**Films that contain palladium and their calculated surface energy and work function**

For 16 films that contain palladium, the surface energy and work function were computed at the r2SCAN level with GPAW 26.7.0. The results are collected in the table.

\begin{tabular}{lrrrr}
\hline
crystal & crystal structure & film & surface energy (J/m²) & work function (eV) \\
\hline
LiMgPdSn(110) & F-43m & 9.1 Å & 0.858 & 3.61 \\
HfPdSi(001) & Pnma & 15.0 Å & 2.519 & 3.80 \\
SrPd2Ge2(100) & I4/mmm & 8.7 Å & 0.985 & 3.85 \\
LiPd2Ge(110) & Heusler & 6.4 Å & 0.915 & 3.98 \\
PdSn(100) & Pnma & 6.1 Å & 1.196 & 4.36 \\
In3Pd2(11-20) & P-3m1 & 6.8 Å & 0.924 & 4.39 \\
PdIrGe2(010) & Pmc2\_1 & 6.2 Å & 1.601 & 4.39 \\
TiPdSi2(010) & P2\_1/m & 5.3 Å & 1.435 & 4.52 \\
PdGe(010) & Pnma & 7.0 Å & 1.218 & 4.53 \\
CoNiPdSi6(100) & Imm2 & 3.8 Å & 1.352 & 4.59 \\
Pd4S(100) & P-42\_1c & 10.2 Å & 1.438 & 4.80 \\
NiPdSi2(110) & Pmm2 & 6.8 Å & 0.893 & 4.82 \\
PdPtSi2(010) & Pmc2\_1 & 6.0 Å & 1.988 & 4.94 \\
Ag2PdO2(010) & Immm & 9.1 Å & 0.935 & 4.95 \\
PdIrGe(100) & P4/nmm & 9.6 Å & 1.534 & 5.02 \\
PdF2(001) & rutile & 8.7 Å & 0.619 & 5.36 \\
\hline
\end{tabular}

The values in the table give no indication of a clear link between the work function and the surface energy. A close match in the work function is found between PdPtSi2(010) and Ag2PdO2(010) (4.94 eV and 4.95 eV). Their surface energies, 1.988 J/m² and 0.935 J/m², are clearly apart. The work function ranges from 3.61 eV for LiMgPdSn(110) to 5.36 eV for PdF2(001).